For 11 crystals of space group C2/m, the formation energy and Debye temperature given below were calculated with PET-OMAD-S using UPET 0.3.1.

| crystal | formation energy (eV/atom) | elastic Debye temperature (K) |
|---|---|---|
| SnPb3Te2Se2 | −0.4189 | 179.3 |
| W3Mo2Si10 | −0.5061 | 608.3 |
| TiTa2W2C5 | −0.4501 | 523.4 |
| Zr3CN2 | −1.6763 | 645.0 |
| Sc5InN6 | −1.7044 | 751.1 |
| SrCa5 | 0.0090 | 196.5 |
| Y2Sc2GaN5 | −1.5285 | 611.4 |
| GaInS3 | −0.6267 | 283.3 |
| YScAl2N4 | −1.5275 | 728.3 |
| Y6GaInN8 | −1.3832 | 479.8 |
| TiW2SnS8 | −0.7112 | 266.3 |

- Crystals with a higher formation energy generally have a lower Debye temperature.
- TiTa2W2C5 has a higher formation energy than TiW2SnS8 (−0.4501 eV/atom against −0.7112 eV/atom), yet its Debye temperature is higher, at 523.4 K against 266.3 K.
- The formation energy is highest for SrCa5, with 0.0090 eV/atom, and lowest for Sc5InN6, with −1.7044 eV/atom.
- Of the entries, 5 contain nitrogen. Their formation energy averages −1.5640 eV/atom, against −0.4507 eV/atom for the others.